Results for crystals of space group Cmcm, volume per atom and density

What follows is a table of volume per atom and density for 16 crystals of space group Cmcm, computed with PBE in Quantum ESPRESSO 7.5. Unlike the other columns, the mean atomic mass follows from the formula alone.

```
crystal	volume per atom (Å³)	mean atomic mass (u)	density (g/cm³)
VInO4	14.1	38.3	4.5
ScZr3N	19.3	66.5	5.7
Ca2Ag7	21.1	92.8	7.3
Si3Sn	23.8	50.7	3.5
Ag	18.8	107.9	9.5
TiAl2	16.2	33.9	3.5
Ba4BiP	41.2	131.5	5.3
Li4GeO4	9.8	18.3	3.1
CaTi2O4	10.9	28.5	4.3
CsCaYTe3	42.2	107.4	4.2
Zr3ZnN	17.2	70.6	6.8
YRe2SiC	15.7	100.3	10.6
VCrO4	11.8	27.8	3.9
RbCaYTe3	40.3	99.5	4.1
HfSi2	16.4	78.2	7.9
CsFe2Se3	28.8	80.3	4.6
```

Of all entries, CsCaYTe3 shows the largest volume per atom, 42.2 Å³, and Li4GeO4 the smallest, 9.8 Å³. Crystals with a higher mean atomic mass mostly have a larger volume per atom as well, though not in every case.

Not every crystal follows the trend. For YRe2SiC the mean atomic mass is 100.3 u, higher than the 50.7 u of Si3Sn, and still its volume per atom (15.7 Å³) is smaller than that of Si3Sn (23.8 Å³). Ag and CsCaYTe3 have nearly the same mean atomic mass (107.9 u and 107.4 u), yet their volume per atom differs clearly, 18.8 Å³ against 42.2 Å³. Keep in mind that volumes from PBE are usually a bit larger than measured ones, which makes the densities slightly too low.